For this report I calculated the density and volume per atom of 9 crystals that contain tantalum with PBE+D3(BJ), using VASP, and the results are collected in the table. The column with the mean atomic mass only depends on the formula, so it is not a calculated result.

```
crystal     structure  mean atomic mass (u)  density (g/cm³)  volume per atom (Å³)
TaNbBr2N2        P3m1                  76.9             7.44                17.177
TaW3Te3Se5         Pm                 125.8             9.56                21.869
TaPC2             R3m                  59.0             8.50                11.522
TaW2MoS8         P3m1                  75.1             7.05                17.697
Ta2NbMoSe8       P3m1                  98.5             7.81                20.946
Ta2SiS2          R-3m                  90.8             8.30                18.180
HfTaW2Se8       P-6m2                 113.2             8.85                21.241
TaPtSe2S2       P-3m1                  99.7             8.42                19.658
Ta2Se          P4/nmm                 147.0            13.42                18.188
```

Of all the crystals in the table, Ta2Se has the highest density (13.42 g/cm³) and TaW2MoS8 the lowest (7.05 g/cm³). Crystals with a higher mean atomic mass mostly have a higher density as well, though this is a tendency and not a strict rule. For Ta2NbMoSe8 and TaPC2, the relation is reversed. The mean atomic mass of Ta2NbMoSe8 is higher (98.5 u against 59.0 u), but its density is lower (7.81 g/cm³ against 8.50 g/cm³). Although the atoms of Ta2NbMoSe8 are heavier, it is less dense than TaPC2 because they take up more room, 20.946 Å³ per atom against 11.522 Å³. Since density is the mean atomic mass over the volume per atom, this fully explains the difference. I split the table into the 5 crystals that contain selenium and the rest. The first group has a mean density of 9.61 g/cm³, the second one of 7.82 g/cm³.